Below are elastic constant C44, maximum zone-centre phonon frequency without LO shift and elastic constant C11 of 13 crystals of three elements, calculated with PBEsol using VASP 6.6.1.

| crystal | C44 (GPa) | max. phonon at Γ, no LO shift (cm⁻¹) | C11 (GPa) |
|---|---|---|---|
| CsLaSe2 (R-3m) | 19.98 | 161 | 62 |
| CoPtO2 (R-3m) | 84.16 | 711 | 385 |
| Li2AuGe (F-43m) | 66.58 | 384 | 90 |
| ZrSnS4 (I-4) | 9.19 | 368 | 16 |
| ZrCrN2 (P4/mmm) | 115.81 | 570 | 470 |
| Nb2AlN (R-3m) | 13.94 | 598 | 226 |
| LiSbSe2 (R-3m) | 24.56 | 247 | 91 |
| LiGa2Au (Heusler) | 38.19 | 291 | 83 |
| HgCdSe2 (P3m1) | 11.97 | 181 | 72 |
| MnInBr3 (R3m) | 11.95 | 164 | 47 |
| BaTiSe3 (P3m1) | 28.63 | 295 | 83 |
| LaGa3Rh (I4mm) | 34.31 | 241 | 134 |
| Sc3AlO (Pm-3m) | 72.56 | 508 | 202 |

Crystals with a higher elastic constant C44 mostly have a higher elastic constant C11 too. An exception: LiGa2Au has a higher elastic constant C44 than Nb2AlN (38.19 GPa, 13.94 GPa), and still its elastic constant C11 is lower (83 GPa, 226 GPa). The elastic constant C44 ranges from 9.19 GPa for ZrSnS4 to 115.81 GPa for ZrCrN2.